### Data for crystals of space group I-42d: calculated heat capacity at 300 K and minimum direct gap

This table collects calculated heat capacity at 300 K and minimum direct gap for 13 crystals of space group I-42d. The method throughout is PBEsol, and the program is VASP 6.6.1.

```
crystal  isobaric heat capacity at 300 K (J/(K·mol of atoms))  minimum direct gap (eV)
SiO2                                                     15.2                      5.8
Mg2TeS                                                   22.8                      2.4
AlAgTe2                                                  23.7                      1.1
BeSnP2                                                   20.4                      1.0
AlAgSe2                                                  23.2                      1.1
CdSiAs2                                                  22.8                      0.6
GaAlSb2                                                  23.3                      0.7
LiGaS2                                                   21.7                      3.0
LiAlTe2                                                  22.8                      2.2
InAgS2                                                   23.1                      0.3
MgGeP2                                                   21.8                      1.3
GaCuTe2                                                  24.1                      0.3
GaAgTe2                                                  24.2                      0.3
```

Broadly, the minimum direct gap moves against the heat capacity at 300 K: a higher heat capacity at 300 K mostly goes with a smaller minimum direct gap. Compare Mg2TeS with BeSnP2: the heat capacity at 300 K of Mg2TeS is higher (22.8 J/(K·mol of atoms) against 20.4 J/(K·mol of atoms)), while its minimum direct gap is larger (2.4 eV against 1.0 eV). This runs against the tendency. Among these crystals the heat capacity at 300 K is highest for GaAgTe2 and lowest for SiO2, with values of 24.2 J/(K·mol of atoms) and 15.2 J/(K·mol of atoms).